### Computed substitution energy and density of states near the Fermi level of selected palladium-doped crystals

For 16 palladium-doped crystals, the substitution energy and density of states near the Fermi level given here were calculated with r2SCAN, using the unnamed code.

```
crystal  crystal structure                                                                defect  substitution energy (eV)  DOS within 0.4 eV of the Fermi level (states/eV per atom)
Ag3Pt           Cu3Au type                                            Pd-doped, cell of 32 atoms                     -0.25                                                      0.286
AuSn             NiAs type                                            Pd-doped, cell of 32 atoms                     -0.77                                                      0.325
CoMo3B3               Cmcm                                            Pd-doped, cell of 42 atoms                      1.19                                                      0.435
AlPt3           Cu3Au type                                            Pd-doped, cell of 32 atoms                      0.15                                                      0.597
SrPt3P              P4/nmm                                            Pd-doped, cell of 30 atoms                      0.00                                                      0.363
Pt                     fcc                                            Pd-doped, cell of 27 atoms                     -0.13                                                      1.446
HfCo2Sn            Heusler                                            Pd-doped, cell of 32 atoms                     -0.40                                                      0.167
NbN                WC type                                            Pd-doped, cell of 36 atoms                      4.19                                                      0.162
TiN              rock salt                                            Pd-doped, cell of 54 atoms                      6.16                                                      0.375
Ti                     hcp                                            Pd-doped, cell of 36 atoms                     -0.76                                                      1.159
AlCu                  C2/m                                            Pd-doped, cell of 30 atoms                     -1.24                                                      0.192
TiCo2          cubic Laves                                            Pd-doped, cell of 24 atoms                      0.25                                                      1.327
SrAuSi3               I4mm  Pd-doped, +0.75% biaxial strain in the (001) plane, cell of 45 atoms                     -0.80                                                      0.249
Pt2Si3            P6_3/mmc                                            Pd-doped, cell of 30 atoms                      0.68                                                      0.248
AgAu7                Fm-3m                                            Pd-doped, cell of 32 atoms                     -0.33                                                      0.264
Pt5Rh               P4/mmm                                            Pd-doped, cell of 54 atoms                      0.05                                                      1.469
```

Comparing the substitution energy with the density of states near the Fermi level across the table reveals no evident trend. The highest density of states near the Fermi level in the table belongs to Pd-doped Pt5Rh (1.469 states/eV per atom), the lowest to Pd-doped NbN (0.162 states/eV per atom). Of the crystals listed, 3 contain titanium. Their density of states near the Fermi level averages 0.954 states/eV per atom, while the remaining crystals average 0.477 states/eV per atom. For Pd-doped AuSn and Pd-doped Ti the substitution energy is nearly identical (-0.77 eV and -0.76 eV), while the density of states near the Fermi level differs noticeably (0.325 states/eV per atom and 1.159 states/eV per atom).

The defect energies are for neutral defects, with atoms exchanged with the pure elements.